# The minimum direct gap and volume per atom of crystals that contain sulfur from calculation

Collected below are the minimum direct gap and volume per atom of 8 crystals that contain sulfur, obtained from r2SCAN+D3(BJ) calculations carried out with VASP.

| crystal | minimum direct gap (eV) | volume per atom (Å³) |
|---|---|---|
| MnS2 (P-1) | 0.41 | 15.97 |
| In4Se3S3 (P2/m) | 0.74 | 24.31 |
| NbS3 (P-1) | 0.79 | 18.99 |
| HfPtS4 (C2/m) | 1.08 | 20.74 |
| W4TeSe4S3 (Cm) | 1.30 | 20.26 |
| SbSBr (Pnma) | 2.12 | 26.80 |
| Ga2TeS2 (I4_1md) | 2.58 | 25.31 |
| CS2 (Pbcn) | 3.17 | 26.13 |

Within this set, SbSBr shows the largest volume per atom and MnS2 the smallest. Where the volume per atom is larger, the minimum direct gap is usually larger too. A comparison of In4Se3S3 with W4TeSe4S3 runs the other way. With 24.31 Å³ against 20.26 Å³, the volume per atom of In4Se3S3 is larger, while its minimum direct gap, 0.74 eV against 1.30 eV, is smaller.